Calculated band gap, effective electron mass and effective hole mass are given below for 9 crystals that contain lanthanum. All values were obtained with PBE using CP2K 2026.2. Structural relaxation was carried out separately, with PBEsol, before these values were calculated.

| crystal | structure | band gap (eV) | electron mass (mₑ) | hole mass (mₑ) |
|---|---|---|---|---|
| KLaHf2O6 | Amm2 | 3.55 | 0.545 | 1.29 |
| LaScAl2O6 | Fm-3m | 1.76 | 0.701 | 0.70 |
| LaYGe2O7 | C2 | 3.97 | 0.463 | 2.02 |
| LaTaS2O2 | R-3m | 0.45 | 0.384 | 0.88 |
| LaY3O6 | R3 | 4.32 | 0.565 | 1.77 |
| La2ZnSnO6 | P4/mmm | 0.88 | 0.553 | 0.73 |
| LaYScAlO6 | I-4 | 3.50 | 0.732 | 1.11 |
| KLaZr2O6 | I-42m | 3.67 | 2.031 | 1.30 |
| LaY3Al4O12 | Im-3m | 2.99 | 0.450 | 0.77 |

The effective hole mass and the band gap tend to go up and down together across the table. LaScAl2O6 and LaTaS2O2 run against this trend. The band gap of LaScAl2O6 is larger (1.76 eV versus 0.45 eV), while its effective hole mass is smaller (0.70 mₑ versus 0.88 mₑ). LaY3O6 has the largest band gap in the table, at 4.32 eV, while LaTaS2O2 has the smallest, at 0.45 eV.